Crystals of space group Pmm2: volume per atom, net spin moment per atom and formation energy

Here we compare 14 crystals of space group Pmm2 by their volume per atom, net spin moment per atom and formation energy. All values come from calculations with rev-vdW-DF2 in VASP 6.6.1.

```
crystal	volume per atom (Å³)	net moment per atom (μB)	formation energy (eV/atom)
Ti2AlFeO6	11.2	0.5	-2.3409
AlCoAs2O6	11.6	0.4	-1.4439
AlCoBi2O6	12.7	0.4	-1.7128
AlFeBi2O6	12.8	0.5	-1.8148
TaRuPb2O6	13.0	0.1	-1.8131
FeBiSO2	15.2	0.7	-0.7697
CrAlCl2O2	15.4	0.5	-2.1438
Cr4S3Cl4O	19.0	1.0	-1.0789
MnFeTeSe	19.8	0.9	-0.1754
CrCoS2Br2	20.8	0.5	-0.7244
MnCuTeSe	22.1	0.0	-0.1521
Cr4Te3Cl4O	22.5	1.1	-0.6932
TiMnSe2Br2	23.7	0.8	-0.9787
Cr2SbIBr2	26.5	1.1	-0.3864
```

The volume per atom and the formation energy tend to rise together: a larger volume per atom usually comes with a higher formation energy. CrAlCl2O2 runs against this tendency: its volume per atom is larger than that of AlCoAs2O6 (15.4 Å³ against 11.6 Å³), yet its formation energy is lower (-2.1438 eV/atom against -1.4439 eV/atom). Compare FeBiSO2 and CrAlCl2O2: the volume per atom is 15.2 Å³ and 15.4 Å³, nearly equal, while the formation energy is -0.7697 eV/atom and -2.1438 eV/atom.